This table covers 6 sheets that contain tellurium. For each crystal it gives the mean nearest-neighbour distance and energy above the bulk. The values come from calculations with PBE+D3 in CP2K.

| crystal | form | mean nearest-neighbour distance (Å) | energy above the bulk (J/m²) |
|---|---|---|---|
| Sb2Te3 | single layer | 3.0495 | 0.38 |
| Bi2Te3 | 2 layers | 3.1255 | 0.38 |
| BiSbTe2Se | 2 layers | 3.0200 | 0.36 |
| Bi3SbTe6 | 2 layers | 3.0919 | 0.34 |
| In2TeSe | 2 layers | 2.7694 | 0.30 |
| GaTe | 2 layers | 2.5680 | 0.28 |

The mean nearest-neighbour distance ranges from 2.5680 Å for GaTe to 3.1255 Å for Bi2Te3. The mean nearest-neighbour distance and the energy above the bulk tend to rise together. There may be exceptions. An exception is Bi3SbTe6. Its mean nearest-neighbour distance of 3.0919 Å is larger than the 3.0495 Å of Sb2Te3. Its energy above the bulk of 0.34 J/m² is lower than the 0.38 J/m² of Sb2Te3.